## Properties of crystals of space group Cmmm: density of states near the Fermi level and volume per atom

This table contains density of states near the Fermi level and volume per atom of 7 crystals of space group Cmmm, computed at the PBEsol level with VASP.

| crystal | DOS within 0.2 eV of the Fermi level (states/eV per atom) | volume per atom (Å³) |
|---|---|---|
| Al2NiRu | 0.241 | 12.5 |
| Al3Pt5 | 0.310 | 14.4 |
| Ga3Ni5 | 0.470 | 11.4 |
| TaSO | 0.489 | 15.1 |
| NbSO | 0.510 | 15.2 |
| NbSeO | 0.525 | 16.3 |
| NbTeO | 0.679 | 18.2 |

Crystals with a larger volume per atom mostly have a higher density of states near the Fermi level as well. Not all crystals follow this pattern. For Al2NiRu, the volume per atom is 12.5 Å³ and thus larger than the 11.4 Å³ of Ga3Ni5, while the density of states near the Fermi level of Al2NiRu (0.241 states/eV per atom) is lower than that of Ga3Ni5 (0.470 states/eV per atom). The density of states near the Fermi level increases steadily down the group in the series NbSO 0.510 states/eV per atom, NbSeO 0.525 states/eV per atom, NbTeO 0.679 states/eV per atom, in which only one element is varied. Averaged over the 4 crystals that contain oxygen, the density of states near the Fermi level is 0.551 states/eV per atom. The remaining crystals average 0.340 states/eV per atom. Of the listed crystals, NbTeO has the highest density of states near the Fermi level, at 0.679 states/eV per atom, and Al2NiRu the lowest, at 0.241 states/eV per atom.